The table lists the transverse speed of sound and minimum optical phonon frequency of 14 crystals of two elements. The values were calculated with PBEsol in VASP.

| crystal | structure | transverse speed of sound (km/s) | min. optical phonon at Γ (cm⁻¹) |
|---|---|---|---|
| LaCu5 | P6/mmm | 2.055 | 30.47 |
| LaGa2 | P6/mmm | 2.910 | 61.64 |
| InAg | C2/m | 1.098 | 66.12 |
| Ir3Si | Cu3Au type | 2.859 | 67.04 |
| Si2Ge | P3m1 | 4.157 | 72.71 |
| Al3Ag | P4/mmm | 2.923 | 76.69 |
| SrPd2 | cubic Laves | 2.125 | 83.26 |
| InN | wurtzite | 2.789 | 83.66 |
| Si2Ge | I-4m2 | 4.151 | 94.00 |
| Co3Pt | Cu3Au type | 2.923 | 117.62 |
| NbZn | P4/mmm | 2.882 | 180.20 |
| LiAl | Fd-3m | 4.447 | 272.62 |
| Mg2C | antifluorite | 5.762 | 375.77 |
| MoP | WC type | 4.424 | 410.36 |

The transverse speed of sound ranges from 1.098 km/s for InAg to 5.762 km/s for Mg2C. The transverse speed of sound and the minimum optical phonon frequency tend to rise together. A higher transverse speed of sound usually goes with a higher minimum optical phonon frequency. The tendency does not hold for Si2Ge (P3m1) and NbZn. The transverse speed of sound of Si2Ge (P3m1) is higher: 4.157 km/s against 2.882 km/s. But its minimum optical phonon frequency is lower: 72.71 cm⁻¹ against 180.20 cm⁻¹.